The Drude plasma energy, volume per atom and formation energy of crystals of two elements

Using the unnamed code with r2SCAN, the Drude plasma energy, volume per atom and formation energy were calculated for 8 crystals of two elements, and the results are gathered in the table.

```
crystal,structure,Drude plasma energy (eV),volume per atom (Å³),formation energy (eV/atom)
Ta2C,CdI2 type,3.8,13.8,-0.7315
TiCu,CsCl type,4.2,14.4,-0.0961
NbV3,P4/mmm,7.4,14.5,0.0646
TaMo,CsCl type,8.0,16.6,-0.1953
Ta3Mo2,R-3m,5.6,16.9,-0.1728
ZrS,NiAs type,3.7,17.7,-1.7835
YSi2,R-3m,4.4,21.0,-0.6021
AgSn2,fluorite,8.4,25.4,0.1310
```

Looking down the table, the crystals with a higher formation energy mostly show a higher Drude plasma energy as well. Still, there are departures from the trend, such as TiCu and TaMo. Here TiCu has the higher formation energy, at -0.0961 eV/atom against -0.1953 eV/atom, while its Drude plasma energy is lower, at 4.2 eV against 8.0 eV. At one end of the range sits AgSn2, with a Drude plasma energy of 8.4 eV. At the other end is ZrS, with 3.7 eV.